For 8 crystals that contain phosphorus, volume per atom and density were calculated with PBEsol+D3 using GPAW 26.7.0. The results are given below. The mean atomic mass follows directly from the composition and is not a calculation result.

| crystal | structure | mean atomic mass (u) | volume per atom (Å³) | density (g/cm³) |
|---|---|---|---|---|
| GaIn2P3 | Imm2 | 65.4 | 23.249 | 4.67 |
| Ga2AsP | C2/m | 61.3 | 21.560 | 4.72 |
| Ga6AsP5 | P3m1 | 54.0 | 20.687 | 4.34 |
| Ga4AsPN2 | I-42m | 51.6 | 16.066 | 5.33 |
| CaCuP | P6_3/mmc | 44.9 | 17.338 | 4.30 |
| GaBPN | P-6m2 | 31.4 | 14.722 | 3.54 |
| BP | wurtzite | 20.9 | 11.451 | 3.03 |
| AlBPN | P-6m2 | 20.7 | 14.804 | 2.32 |

The data show a tendency for mean atomic mass to increase with volume per atom: entries with a larger volume per atom mostly have a higher mean atomic mass. CaCuP and Ga4AsPN2 do not follow this tendency. CaCuP has the larger volume per atom (17.338 Å³ against 16.066 Å³), but its mean atomic mass is lower (44.9 u against 51.6 u).